Calculations with PBEsol in the unnamed plane-wave code have given us the elastic constant C44, formation energy, bulk modulus and elastic constant C33 of 15 crystals of space group P3m1, which are set out in the table below.

| crystal | C44 (GPa) | formation energy (eV/atom) | bulk modulus (GPa) | C33 (GPa) |
|---|---|---|---|---|
| InB2SbP2 | 47.0 | 0.23 | 90.3 | 230 |
| Hg4Se3S | 12.0 | −0.20 | 52.8 | 85 |
| V2CoNi2Si4 | 88.6 | −0.26 | 178.5 | 267 |
| Zr3HfAl2C2 | 97.4 | −0.72 | 134.6 | 243 |
| Al2GaAs2P | 37.7 | −0.44 | 76.0 | 149 |
| Cd5HgTe4Se2 | 11.7 | −0.39 | 43.8 | 72 |
| Ga3SbAs2 | 32.9 | −0.22 | 61.3 | 126 |
| CuPtIrRu | 67.5 | 0.07 | 278.7 | 422 |
| B2AsN | 117.9 | 0.09 | 192.8 | 585 |
| AlCuAg2 | 37.7 | −0.02 | 120.8 | 209 |
| CaCdSnH2 | 24.7 | −0.24 | 43.8 | 47 |
| ZrNbN | 83.2 | −1.15 | 212.3 | 397 |
| MgCdSeS | 13.9 | −0.94 | 53.2 | 81 |
| AlGaBi2 | 17.5 | 0.10 | 42.6 | 88 |
| Ge7Sn | 33.9 | 0.04 | 62.3 | 137 |

There is a general tendency for the elastic constant C33 to be higher where the bulk modulus is higher, even if not every crystal follows it. Against this trend, MgCdSeS combines a higher bulk modulus than AlGaBi2 (53.2 GPa versus 42.6 GPa) with an elastic constant C33 that is lower (81 GPa versus 88 GPa).

The mean bulk modulus of the 3 crystals that contain cadmium is 46.9 GPa. The crystals that remain have a mean bulk modulus of 125.2 GPa. The bulk modulus ranges from 42.6 GPa for AlGaBi2 up to 278.7 GPa for CuPtIrRu.